Mean nearest-neighbour distance and density across crystals of space group Pm

This table covers 6 crystals of space group Pm. Its columns give the mean nearest-neighbour distance and density, computed with rev-vdW-DF2 using CP2K. One column is different. The mean atomic mass comes from the formula, not from the calculations.

\begin{tabular}{lrrr}
\hline
crystal & mean atomic mass (u) & mean nearest-neighbour distance (Å) & density (g/cm³) \\
\hline
WSn3Te7S & 122 & 2.830 & 6.493 \\
WMo3Te5Se3 & 112 & 2.637 & 7.551 \\
WMoSe4 & 99 & 2.562 & 7.701 \\
MoSeS & 69 & 2.467 & 5.837 \\
AlGa3As2P2 & 56 & 2.408 & 4.186 \\
Si2Ge3SnN8 & 36 & 1.813 & 4.722 \\
\hline
\end{tabular}

In the table, WSn3Te7S has the largest mean nearest-neighbour distance. That value is 2.830 Å. At the other end sits Si2Ge3SnN8, with 1.813 Å. In this table the order by mean atomic mass is the order by mean nearest-neighbour distance. There is no exception.